Computed change in volume per atom, distance to the site's neighbours and substitution energy for point defects in crystals that contain niobium

This report covers 15 point defects in crystals that contain niobium. Their change in volume per atom, distance to the site's neighbours and substitution energy were obtained from PBE calculations carried out in VASP 6.6.1 and are given in the following table.

```json
[
  {"crystal": "NbNiSi", "crystal structure": "half-Heusler", "defect": "Ti-doped, cell of 24 atoms", "change in volume (%)": -0.69, "mean distance to neighbours (Å)": 2.3606, "substitution energy (eV)": -1.306},
  {"crystal": "Li2NbBiO6", "crystal structure": "R-3", "defect": "Sn-doped, cell of 40 atoms", "change in volume (%)": -0.70, "mean distance to neighbours (Å)": 2.0957, "substitution energy (eV)": -0.775},
  {"crystal": "Ta2NbC3", "crystal structure": "I4/mmm", "defect": "N-doped, cell of 30 atoms", "change in volume (%)": -0.22, "mean distance to neighbours (Å)": 2.2791, "substitution energy (eV)": -0.759},
  {"crystal": "Ta4NbC5", "crystal structure": "C2/m", "defect": "N-doped, cell of 30 atoms", "change in volume (%)": -0.15, "mean distance to neighbours (Å)": 2.2967, "substitution energy (eV)": -0.753},
  {"crystal": "Nb6AsP5", "crystal structure": "Cm", "defect": "Zr-doped, cell of 36 atoms", "change in volume (%)": 0.85, "mean distance to neighbours (Å)": 2.6206, "substitution energy (eV)": -0.323},
  {"crystal": "ZrNbO4", "crystal structure": "P-4m2", "defect": "Hf-doped, cell of 24 atoms", "change in volume (%)": -0.35, "mean distance to neighbours (Å)": 2.0551, "substitution energy (eV)": -0.269},
  {"crystal": "TaNbVN3", "crystal structure": "R3", "defect": "Hf-doped, cell of 24 atoms", "change in volume (%)": 0.83, "mean distance to neighbours (Å)": 2.2207, "substitution energy (eV)": -0.264},
  {"crystal": "HfNb3Al2C2", "crystal structure": "P3m1", "defect": "Sc-doped, cell of 32 atoms", "change in volume (%)": 0.65, "mean distance to neighbours (Å)": 2.2583, "substitution energy (eV)": -0.169},
  {"crystal": "Nb", "crystal structure": "bcc", "defect": "Ta-doped, cell of 32 atoms", "change in volume (%)": 0.04, "mean distance to neighbours (Å)": 2.8754, "substitution energy (eV)": -0.017},
  {"crystal": "Hf2TiNbN4", "crystal structure": "P2/m", "defect": "Zr-doped, cell of 32 atoms", "change in volume (%)": 0.23, "mean distance to neighbours (Å)": 2.2399, "substitution energy (eV)": 0.118},
  {"crystal": "TaNbAl6", "crystal structure": "P4/mmm", "defect": "Fe-doped, cell of 32 atoms", "change in volume (%)": -0.28, "mean distance to neighbours (Å)": 2.8025, "substitution energy (eV)": 0.957},
  {"crystal": "TiNb2C3", "crystal structure": "Immm", "defect": "Cl-doped, cell of 30 atoms", "change in volume (%)": 3.59, "mean distance to neighbours (Å)": 2.4905, "substitution energy (eV)": 1.569},
  {"crystal": "KNbF6", "crystal structure": "P4_2/mcm", "defect": "Mo-doped, cell of 32 atoms", "change in volume (%)": -0.24, "mean distance to neighbours (Å)": 1.9072, "substitution energy (eV)": 4.025},
  {"crystal": "Hf2NbN3", "crystal structure": "P-3m1", "defect": "Sb-doped, cell of 24 atoms", "change in volume (%)": 3.06, "mean distance to neighbours (Å)": 2.3124, "substitution energy (eV)": 5.841},
  {"crystal": "NaLiNb2O6", "crystal structure": "R3", "defect": "Ru-doped, cell of 40 atoms", "change in volume (%)": -1.22, "mean distance to neighbours (Å)": 1.9011, "substitution energy (eV)": 6.975}
]
```

At the upper end of the range, Ru-doped NaLiNb2O6 reaches a substitution energy of 6.975 eV. At the lower end stands Ti-doped NbNiSi, with -1.306 eV. The values of substitution energy and change in volume per atom do not appear to be related in any systematic way here.

Each defect is taken to be neutral, and its energy refers to exchange of atoms with the pure elements.